We ran PBEsol calculations in VASP on 11 crystals of space group Pmm2 and collected their density, volume per atom and net spin moment per atom in the table below.

| crystal | density (g/cm³) | volume per atom (Å³) | net moment per atom (μB) |
|---|---|---|---|
| Fe2Co3Ni | 9.0 | 10.659 | 1.735 |
| CoNiRu | 10.5 | 11.482 | 0.603 |
| TiCr2MoN4 | 7.2 | 8.723 | 0.023 |
| Co6Si5Ge | 7.0 | 11.127 | 0.189 |
| VCuTeSe | 5.7 | 23.569 | 0.500 |
| CoCuPdSn | 10.3 | 14.006 | 0.241 |
| GaCuSn2O6 | 6.5 | 11.895 | 0.018 |
| Fe2CoNi3Pt2 | 12.8 | 11.925 | 1.288 |
| Co2AgSn | 10.0 | 14.251 | 0.546 |
| Zr2HfTiS8 | 4.9 | 18.814 | 0.023 |
| Fe3CoNi4Pt4 | 13.9 | 12.366 | 1.204 |

If you sort by net spin moment per atom, you will see the density climb along with it for most of the crystals, though not for every one. For Fe2Co3Ni and CoNiRu the rule breaks down. The net spin moment per atom is 1.735 μB for Fe2Co3Ni and 0.603 μB for CoNiRu, while the density is 9.0 g/cm³ for Fe2Co3Ni and 10.5 g/cm³ for CoNiRu, so the density of Fe2Co3Ni is lower. The net spin moment per atom ranges from 0.018 μB for GaCuSn2O6 up to 1.735 μB for Fe2Co3Ni. Averaged over the 3 crystals that contain iron, the net spin moment per atom is 1.409 μB, compared with 0.268 μB for the remaining ones.